This section reports the net spin moment per atom, density of states near the Fermi level and work function of 12 films with (11-20) faces that contain nitrogen. The values were calculated with Quantum ESPRESSO 7.5, using PBEsol.

| crystal | crystal structure | film | net moment per atom (μB) | DOS within 0.2 eV of the Fermi level (states/eV per atom) | work function (eV) |
|---|---|---|---|---|---|
| Ti3Cr2N5(11-20) | – | 7 Å, Cr at the surface | 0.37 | 0.465 | 4.3 |
| Ta3V2N5(11-20) | – | 7 Å, V at the surface | 0.33 | 0.367 | 4.1 |
| TaVN2(11-20) | P-6m2 | 4.3 Å | 0.26 | 0.670 | 4.2 |
| Ta2VN3(11-20) | – | 9 Å, V at the surface | 0.26 | 0.345 | 4.1 |
| CrN(11-20) | P6_3/mmc | 5.3 Å | 0.23 | 0.651 | 4.5 |
| NbVN2(11-20) | P-6m2 | 5.7 Å | 0.14 | 0.519 | 4.1 |
| TiV2N3(11-20) | – | 8 Å, Ti at the surface | 0.13 | 0.473 | 3.8 |
| TiN(11-20) | WC type | 7.2 Å | 0.10 | 0.619 | 3.9 |
| HfTiN2(11-20) | P-6m2 | 8.9 Å | 0.10 | 0.556 | 4.0 |
| CrMo3C2N2(11-20) | P-3m1 | 4.2 Å | 0.07 | 0.726 | 4.2 |
| Ti4AlCoN2(11-20) | P-6m2 | 4.4 Å | 0.06 | 0.705 | 3.7 |
| ZrCrCN(11-20) | P3m1 | 6.0 Å | 0.04 | 0.672 | 3.1 |

The net spin moments per atom range from 0.04 μB for ZrCrCN(11-20) to 0.37 μB for Ti3Cr2N5(11-20). In general, the density of states near the Fermi level is lower where the net spin moment per atom is larger.

Compare TaVN2(11-20) and TiV2N3(11-20): the net spin moment per atom is larger for TaVN2(11-20) (0.26 μB against 0.13 μB), whereas the density of states near the Fermi level of TaVN2(11-20) is higher (0.670 states/eV per atom against 0.473 states/eV per atom). This does not follow the tendency. Averaged over the 3 crystals that contain tantalum, the net spin moment per atom is 0.28 μB. For the remaining crystals the mean is 0.14 μB.